This report covers 12 point defects in crystals that contain oxygen. Their maximum gap near the Fermi level and maximum atomic spin moment were obtained from LDA calculations carried out in Quantum ESPRESSO and are given in the following table. Before the present calculations, r2SCAN had been used to relax the crystal structures.

| crystal | crystal structure | defect | max. gap near the Fermi level (eV) | max. spin moment of an atom (μB) |
|---|---|---|---|---|
| Ga2O3 | R-3c | 8.33% As | 0.62 | 0.295 |
| Ta2O5 | Pmmn | 25% Al | 1.21 | 0.832 |
| Ba2SrWO6 | R-3 | W-on-Ba antisite, cell of 30 atoms | 1.34 | 0.779 |
| YAl3O6 | R3 | 16.7% Ge | 2.38 | 0.152 |
| Ba2ZrSnO6 | P4/mmm | 8.33% N | 2.38 | 0.598 |
| Ba2LaTaO6 | R-3 | Mo-doped, cell of 40 atoms | 2.45 | 0.438 |
| SrHfO3 | Cmcm | 8.33% N | 2.55 | 0.578 |
| LiBO2 | P2_1/c | Cl-doped, cell of 32 atoms | 2.72 | 0.109 |
| Y2TaNbO8 | C2 | Nb-on-Y antisite (site 2 of 2), cell of 24 atoms | 2.89 | 0.896 |
| MgO | rock salt | As-doped, cell of 54 atoms | 3.57 | 0.253 |
| BeO | wurtzite | 6.25% P | 4.27 | 0.232 |
| SiO2 | P4_2/mnm | N-doped, cell of 24 atoms | 4.65 | 0.526 |

The values of maximum atomic spin moment and maximum gap near the Fermi level do not appear to be related in any systematic way here.